# Table of birefringence, minimum direct gap and volume per atom for crystals that contain beryllium

For 6 crystals that contain beryllium, I calculated the birefringence, minimum direct gap and volume per atom with PBEsol in the unnamed plane-wave code, and the results are in the table below.

```
crystal             birefringence, extraordinary less ordinary index  minimum direct gap (eV)  volume per atom (Å³)
ZnBeS2 (I-42d)                                                 -0.03                     2.97                16.479
BeS (zinc blende)                                               0.00                     5.53                14.155
BeO (zinc blende)                                               0.00                     7.46                 6.854
BeSe (zinc blende)                                              0.00                     4.28                16.865
Be4CdSe2S3 (R3m)                                                0.08                     2.09                17.118
Li2BeSnS4 (I-4)                                                 0.09                     2.49                19.357
```

Where the volume per atom is larger, the birefringence tends to be higher too. ZnBeS2 doesn't follow this. Its volume per atom is larger than that of BeO (16.479 Å³ against 6.854 Å³), yet its birefringence, -0.03, is lower than the 0.00 of BeO.